We calculated the Young's modulus and c-axis lattice thermal conductivity at 300 K of 8 crystals that contain arsenic with PET-MAD-S 1.6. The calculations were run in UPET 0.3.1, and the results are collected in the table below. The mean atomic mass listed here follows from the formula alone and is not an output of the calculations.

| crystal | mean atomic mass (u) | Young's modulus (GPa) | c-axis lattice thermal conductivity at 300 K (W/(m K)) |
|---|---|---|---|
| AlBAs2 (P-4m2) | 46.91 | 155.0 | 90.9 |
| GaB2SbAs2 (P3m1) | 60.49 | 166.7 | 35.8 |
| Al2InAsP2 (P3m1) | 50.94 | 95.3 | 14.4 |
| Al3In2As3P2 (R3m) | 59.73 | 90.5 | 11.4 |
| CuGeAsSe (R3m) | 72.52 | 80.0 | 9.4 |
| Ga2InBi2As (I-4m2) | 124.52 | 59.5 | 3.5 |
| BaCd2As2 (P-3m1) | 102.40 | 69.3 | 2.4 |
| RbSnAs (P6_3mc) | 93.03 | 38.7 | 1.7 |

Of the crystals listed, GaB2SbAs2 has the highest Young's modulus, at 166.7 GPa, and RbSnAs has the lowest Young's modulus, at 38.7 GPa. Broadly, the Young's modulus follows the c-axis lattice thermal conductivity at 300 K: a higher c-axis lattice thermal conductivity at 300 K mostly goes with a higher Young's modulus. One exception is AlBAs2. Its c-axis lattice thermal conductivity at 300 K is higher than that of GaB2SbAs2 (90.9 W/(m K) against 35.8 W/(m K)), yet its Young's modulus is lower (155.0 GPa against 166.7 GPa).